We report the elastic constant C12, Poisson's ratio, heat capacity at 300 K and elastic constant C44 of 6 elemental crystals. Every value results from a calculation with LDA in Quantum ESPRESSO.

```
crystal  structure  C12 (GPa)  Poisson's ratio  isobaric heat capacity at 300 K (J/(K·mol of atoms))  C44 (GPa)
Ge         diamond      47.50             0.22                                                  23.1         61
Pb             fcc      48.20             0.39                                                  26.4         21
Si         diamond      64.35             0.23                                                  19.9         76
Nb             bcc     152.76             0.45                                                  25.0          7
V              bcc     158.47             0.44                                                  24.5          9
Ir             fcc     274.39             0.24                                                  24.8        292
```

The heat capacity at 300 K and the Poisson's ratio follow a common trend: where the heat capacity at 300 K is higher, the Poisson's ratio is usually higher too. The trend does not hold for Ge and Si. Although the heat capacity at 300 K of Ge is higher (23.1 J/(K·mol of atoms) against 19.9 J/(K·mol of atoms)), its Poisson's ratio is lower (0.22 against 0.23). Nb and Ir have nearly the same heat capacity at 300 K (25.0 J/(K·mol of atoms) and 24.8 J/(K·mol of atoms)) but clearly different Poisson's ratio (0.45 and 0.24).